### Computed mean nearest-neighbour distance, effective hole mass and band gap for crystals that contain sulfur

For 6 crystals that contain sulfur, the mean nearest-neighbour distance, effective hole mass and band gap were calculated with LDA using SIESTA 5.4.2, and the results are given in the table.

```
crystal,structure,mean nearest-neighbour distance (Å),hole mass (mₑ),band gap (eV)
HfAg4Se2S2,P-42_1m,2.48,1.58,1.2
SiS2,CdI2 type,2.30,0.56,1.2
Mg2Cd2TeSeS2,Amm2,2.52,0.39,1.1
Mg2CdHg2S5,I-4m2,2.48,0.36,1.0
Al3GaIn4Se5S3,Pm,2.45,0.26,1.0
Sn4TeSeS2,Pm,2.71,0.25,0.4
```

In most cases, the effective hole mass is larger where the band gap is larger. With LDA, band gaps are in general underestimated relative to measured values.